The mean nearest-neighbour distance and band gap of crystals that contain hafnium

For 11 crystals that contain hafnium we compute the mean nearest-neighbour distance and band gap with vdW-DF2, using SIESTA 5.4.2, and collect the results in the table below. The column of mean atomic masses follows from the formulas and owes nothing to the calculations.

| crystal | structure | mean nearest-neighbour distance (Å) | band gap (eV) | mean atomic mass (u) |
|---|---|---|---|---|
| SrHfO3 | cubic perovskite | 2.273 | 3.665 | 62.82 |
| BaSrHf2O6 | Fm-3m | 2.293 | 3.568 | 67.79 |
| Hf3TiO8 | C2/m | 2.058 | 2.227 | 59.28 |
| Ba3Hf2SnO9 | P4/mmm | 2.308 | 1.438 | 68.78 |
| HfTi2CN2 | P3m1 | 2.216 | 0.000 | 52.37 |
| Zr2HfTiSi4 | Pm | 2.621 | 0.000 | 65.14 |
| HfTi2GeO8 | Cm | 1.977 | 2.239 | 39.57 |
| Hf8O13 | R-3 | 2.109 | 0.584 | 77.90 |
| Zr2HfGeO8 | Cm | 2.045 | 2.528 | 46.80 |
| HfIn2SiO7 | Cm | 1.873 | 2.087 | 49.84 |
| Hf2In2O7 | C2/m | 2.031 | 2.133 | 63.51 |

For the mean nearest-neighbour distance, Zr2HfTiSi4 marks the upper end of the table at 2.621 Å, and HfIn2SiO7 marks the lower end at 1.873 Å. A higher mean atomic mass tends to go with a larger mean nearest-neighbour distance in this table.

Hf8O13 and Zr2HfTiSi4 depart from the trend. With a mean atomic mass of 77.90 u, Hf8O13 exceeds Zr2HfTiSi4 (65.14 u), yet the mean nearest-neighbour distance of Hf8O13, 2.109 Å, is smaller than that of Zr2HfTiSi4, 2.621 Å. The tendency fails again for Hf2In2O7 and HfTi2CN2. Hf2In2O7 has the higher mean atomic mass, 63.51 u against 52.37 u, while its mean nearest-neighbour distance of 2.031 Å remains smaller than the 2.216 Å we find for HfTi2CN2.